This table covers 12 point defects in crystals that contain phosphorus. For each crystal it gives the density of states near the Fermi level, distance to the site's neighbours and change in volume per atom. The values come from calculations with PBEsol in GPAW.

| crystal | crystal structure | defect | DOS within 0.4 eV of the Fermi level (states/eV per atom) | mean distance to neighbours (Å) | change in volume (%) |
|---|---|---|---|---|---|
| TiOsP | P-62m | 16.7% Nb | 0.58 | 2.89 | 0.6 |
| Cs2TiPCl | P-6m2 | Se-doped, cell of 35 atoms | 0.58 | 2.57 | 0.9 |
| Li2Fe2AsP | P4mm | 25% Mg | 0.50 | 2.76 | 1.1 |
| Sc3Ir2RuP3 | Amm2 | 16.7% As | 0.46 | 2.60 | 1.6 |
| MoP | P6_3/mmc | 25% S | 0.44 | 2.44 | 0.0 |
| Nb2PC | P6_3/mmc | Br-doped, cell of 32 atoms | 0.38 | 2.69 | 1.4 |
| TaNbP2 | P-6m2 | Mo-doped, cell of 36 atoms | 0.22 | 2.49 | -0.5 |
| InBP2 | R3m | Te-doped, cell of 28 atoms | 0.22 | 2.25 | 2.1 |
| InB3P4 | P-4m2 | 12.5% Se | 0.21 | 2.16 | 2.4 |
| BeGeAsP | R3m | 14.3% S | 0.12 | 2.21 | -0.6 |
| AlBP2 | C2/m | 6.25% Ge | 0.12 | 2.04 | 0.2 |
| InBAsP | P3m1 | Sn-doped, cell of 36 atoms | 0.11 | 2.35 | 0.6 |

The density of states near the Fermi level and the distance to the site's neighbours tend to rise together. There may be exceptions. Compare InB3P4 with 12.5% Se with Sn-doped InBAsP. InB3P4 with 12.5% Se has a density of states near the Fermi level of 0.21 states/eV per atom, Sn-doped InBAsP one of 0.11 states/eV per atom. Still, InB3P4 with 12.5% Se has a smaller distance to the site's neighbours, with 2.16 Å against 2.35 Å. No crystal in the table has a distance to the site's neighbours above that of TiOsP with 16.7% Nb, which is 2.89 Å. No crystal has one below that of AlBP2 with 6.25% Ge, which is 2.04 Å. Take the 4 crystals that contain boron. Their distances to the site's neighbours average 2.20 Å. The remaining crystals average 2.58 Å.